Here we look at 15 crystals that contain oxygen. Their net spin moments per atom were calculated with PBE, using CP2K, and are given in the table. We did not relax the structures in this step. They had already been relaxed with PBEsol. Unlike the other columns, the mean atomic mass is taken from the formula and not from the calculations.

```
crystal,structure,net moment per atom (μB),mean atomic mass (u)
LaFeO3,P3m1,1.000,48.6
Ba3Fe2TeO5,P4/mmm,0.784,66.5
MgCoO2,Pmc2_1,0.750,28.8
FeTeO4F,C2/c,0.714,38.1
MnP2O6,P-31m,0.556,23.7
Ba2TiMnO6,Fm-3m,0.300,47.3
Sr2RuPbO6,I4/m,0.234,58.0
ZrHfV2O8,P422,0.167,41.6
NbCrSe2O10,P4,0.150,33.1
Ba2TaRuO6,Fm-3m,0.099,65.3
CdCu2O3,P6_3mc,0.000,47.9
Sr4RuSbO8,C2/m,0.000,50.1
NbVIr2O8,Immm,0.000,54.7
SrCaRu2O6,P4/nbm,0.000,42.6
Fe2AsO5,I4_1/amd,0.000,33.3
```

We looked for a link between the net spin moment per atom and the mean atomic mass, but in this table there is no clear one. We split the table into the 4 crystals that contain iron and the others. The mean net spin moment per atom is 0.625 μB for the first group and 0.205 μB for the second.